Films with (110) faces, computed band gap, electron affinity and surface energy relative to the bulk and H2

Calculations with PBEsol in GPAW gave band gap, electron affinity and surface energy relative to the bulk and H2 for 6 films with (110) faces. The results are listed below.

| crystal | crystal structure | film | band gap (eV) | electron affinity (eV) | surface energy against bulk and H2 (J/m²) |
|---|---|---|---|---|---|
| SiC(110) | zinc blende | 10.8 Å, H-capped | 1.68 | 3.39 | -0.04 |
| SiGe(110) | zinc blende | 7.9 Å, H-capped | 1.14 | 3.41 | 0.26 |
| Si(110) | diamond | 5.8 Å, H-capped | 1.39 | 3.44 | 0.18 |
| Ge(110) | diamond | 8.0 Å, H-capped | 0.90 | 3.52 | 0.37 |
| GeSn(110) | zinc blende | 10.8 Å, H-capped | 0.47 | 3.93 | 0.44 |
| Sn(110) | diamond | 11.6 Å, H-capped | 0.35 | 4.10 | 0.48 |

A higher surface energy relative to the bulk and H2 mostly goes with a larger electron affinity. Compare SiGe(110) and Si(110). For SiGe(110), the surface energy relative to the bulk and H2 is 0.26 J/m², for Si(110) it is 0.18 J/m². So the surface energy relative to the bulk and H2 of SiGe(110) is higher. But the electron affinity of SiGe(110), 3.41 eV, is smaller than that of Si(110), 3.44 eV. The electron affinity is largest for Sn(110) (4.10 eV) and smallest for SiC(110) (3.39 eV).